Computed density and mean nearest-neighbour distance of crystals of space group P6_3/mmc

The table below lists density and mean nearest-neighbour distance for 14 crystals of space group P6_3/mmc. These are calculated values, obtained with PBE using VASP. The mean atomic mass in the table is not a calculated result. It follows directly from the formula. PBE usually gives volumes slightly larger than measured ones, and so densities that are slightly too low.

```json
[
  {"crystal": "La2Al2I", "density (g/cm³)": 5.135, "mean atomic mass (u)": 91.7, "mean nearest-neighbour distance (Å)": 3.0000},
  {"crystal": "Zr2Ti", "density (g/cm³)": 5.808, "mean atomic mass (u)": 76.8, "mean nearest-neighbour distance (Å)": 2.9506},
  {"crystal": "Au2Bi", "density (g/cm³)": 14.860, "mean atomic mass (u)": 201.0, "mean nearest-neighbour distance (Å)": 2.9155},
  {"crystal": "NaNbSe2", "density (g/cm³)": 5.476, "mean atomic mass (u)": 68.5, "mean nearest-neighbour distance (Å)": 2.7164},
  {"crystal": "CdSe", "density (g/cm³)": 5.594, "mean atomic mass (u)": 95.7, "mean nearest-neighbour distance (Å)": 2.6840},
  {"crystal": "SrCuP", "density (g/cm³)": 4.780, "mean atomic mass (u)": 60.7, "mean nearest-neighbour distance (Å)": 2.6588},
  {"crystal": "BaO", "density (g/cm³)": 5.056, "mean atomic mass (u)": 76.7, "mean nearest-neighbour distance (Å)": 2.6266},
  {"crystal": "NaNbS2", "density (g/cm³)": 4.135, "mean atomic mass (u)": 45.0, "mean nearest-neighbour distance (Å)": 2.5894},
  {"crystal": "Pt2Si", "density (g/cm³)": 15.219, "mean atomic mass (u)": 139.4, "mean nearest-neighbour distance (Å)": 2.5139},
  {"crystal": "NbCo3", "density (g/cm³)": 9.372, "mean atomic mass (u)": 67.4, "mean nearest-neighbour distance (Å)": 2.4818},
  {"crystal": "NaNbO2", "density (g/cm³)": 5.403, "mean atomic mass (u)": 37.0, "mean nearest-neighbour distance (Å)": 2.2180},
  {"crystal": "LuInO3", "density (g/cm³)": 8.021, "mean atomic mass (u)": 67.6, "mean nearest-neighbour distance (Å)": 2.1522},
  {"crystal": "CuScO2", "density (g/cm³)": 4.452, "mean atomic mass (u)": 35.1, "mean nearest-neighbour distance (Å)": 1.9174},
  {"crystal": "GeO2", "density (g/cm³)": 2.719, "mean atomic mass (u)": 34.9, "mean nearest-neighbour distance (Å)": 1.7311}
]
```

At the top end of the density column sits Pt2Si with 15.219 g/cm³. At the bottom end sits GeO2 with 2.719 g/cm³. If you compare densities and mean atomic masses, the crystals with the higher densities mostly also have the higher mean atomic masses. An example that does not fit is NbCo3 against La2Al2I: 9.372 g/cm³ against 5.135 g/cm³ in density, but 67.4 u against 91.7 u in mean atomic mass, so the mean atomic mass of NbCo3 is lower. La2Al2I ends up less dense even though its atoms weigh more on average. They are simply spread out more, with a volume per atom of 29.7 Å³ against 11.9 Å³ for NbCo3. Because density is mean atomic mass over volume per atom, this is enough to put La2Al2I below NbCo3. In NaNbO2 5.403 g/cm³, NaNbS2 4.135 g/cm³, NaNbSe2 5.476 g/cm³, where only one element moves down its group, the density goes up at some steps and down at others.